Take 10 crystals of space group Imm2. Their formation energy, volume per atom and density of states near the Fermi level were worked out with vdW-DF-C09 in SIESTA, and that is what the table shows. We didn't calculate the mean atomic mass. You can read it off the chemical formula.

```
crystal    mean atomic mass (u)  formation energy (eV/atom)  volume per atom (Å³)  DOS within 0.2 eV of the Fermi level (states/eV per atom)
GePb3C2                   119.7                       1.177                 23.12                                                       0.16
Sr2TaS2O2                  64.6                      -2.450                 19.30                                                       0.37
VBrClO                     45.6                      -1.856                 18.84                                                       0.44
Sr2IrS2O2                  66.2                      -1.741                 18.17                                                       0.44
Sr2OsS2O2                  65.9                      -1.798                 18.08                                                       0.35
Sr2RuS2O2                  53.2                      -1.841                 18.00                                                       0.44
ZrHfW2Mo2                 138.2                      -0.132                 17.97                                                       0.49
Si3GeC2                    30.2                       0.107                 13.27                                                       0.13
ZrHfNbN3                   67.4                      -1.996                 11.35                                                       0.32
HfTiWN3                    75.4                      -1.638                 10.35                                                       0.39
```

Knowing the formation energy of a crystal here doesn't tell you much about its density of states near the Fermi level, since the two aren't related in any obvious way. Of the crystals here, 5 contain oxygen. Their mean density of states near the Fermi level is 0.41 states/eV per atom, against 0.30 states/eV per atom for the others.